**Work function, maximum atomic spin moment and density of states near the Fermi level of films that contain iron, calculated values**

We report the work function, maximum atomic spin moment and density of states near the Fermi level of 8 films that contain iron. Each value was calculated with r2SCAN+rVV10, as implemented in the unnamed plane-wave code. All structures used here were relaxed beforehand with PBE.

| crystal | crystal structure | film | work function (eV) | max. spin moment of an atom (μB) | DOS within 0.2 eV of the Fermi level (states/eV per atom) |
|---|---|---|---|---|---|
| Ga2Fe3Ni3(111) | – | 8 Å, Ni at the surface | 4.811 | 2.8 | 0.487 |
| Ga2Fe3Pt3(111) | – | 8 Å, Pt at the surface | 4.890 | 2.9 | 0.487 |
| HfFe2Ni2As2(001) | – | 8 Å, Fe at the surface | 4.251 | 3.0 | 0.700 |
| Fe2CoNi(010) | Cm | 7.5 Å | 4.234 | 3.1 | 0.704 |
| FeNi(101) | P4/mmm | 8.2 Å | 4.983 | 3.1 | 0.732 |
| Fe3CoNiPd(010) | Amm2 | 3.7 Å | 4.533 | 3.2 | 0.742 |
| Fe4Ni(110) | I4/m | 13.5 Å | 3.970 | 3.2 | 0.760 |
| FeCoNi(11-20) | P3m1 | 6.3 Å | 4.263 | 3.2 | 0.856 |

Averaged over the 3 crystals that contain cobalt, the density of states near the Fermi level is 0.767 states/eV per atom, against 0.633 states/eV per atom for the other crystals. Crystals with a larger maximum atomic spin moment tend to have a higher density of states near the Fermi level as well.